The net spin moments per atom reported here for 12 crystals of space group Cmcm are calculated values. I obtained them with r2SCAN, as implemented in VASP, and list them in the table. All calculations start from structures that I relaxed previously with PBE+U. The mean atomic mass is given for reference and comes from the chemical formula, not from any calculation.

```json
[
  {"crystal": "TiTlCoF7", "mean atomic mass (u)": 44, "net moment per atom (μB)": 0.300},
  {"crystal": "K3Co2O4", "mean atomic mass (u)": 33, "net moment per atom (μB)": 0.333},
  {"crystal": "Rb3Co2O4", "mean atomic mass (u)": 49, "net moment per atom (μB)": 0.334},
  {"crystal": "LiZrMnF7", "mean atomic mass (u)": 29, "net moment per atom (μB)": 0.500},
  {"crystal": "RbVFeF7", "mean atomic mass (u)": 33, "net moment per atom (μB)": 0.573},
  {"crystal": "La3Mn2O7", "mean atomic mass (u)": 53, "net moment per atom (μB)": 0.750},
  {"crystal": "Na3Co2O4", "mean atomic mass (u)": 28, "net moment per atom (μB)": 0.333},
  {"crystal": "Rb3MnNiO4", "mean atomic mass (u)": 48, "net moment per atom (μB)": 0.445},
  {"crystal": "MnIn3Fe2O9", "mean atomic mass (u)": 44, "net moment per atom (μB)": 0.000},
  {"crystal": "Sr2TaVO7", "mean atomic mass (u)": 47, "net moment per atom (μB)": 0.000},
  {"crystal": "K3MnNiO4", "mean atomic mass (u)": 33, "net moment per atom (μB)": 0.444},
  {"crystal": "NaVFeO4", "mean atomic mass (u)": 28, "net moment per atom (μB)": 0.000}
]
```

With net spin moments per atom of 0.334 μB and 0.333 μB, Rb3Co2O4 and Na3Co2O4 are almost alike in this respect. Their mean atomic masses, however, are distinctly different: 49 u and 28 u. I see no systematic connection between the mean atomic mass and the net spin moment per atom in these data.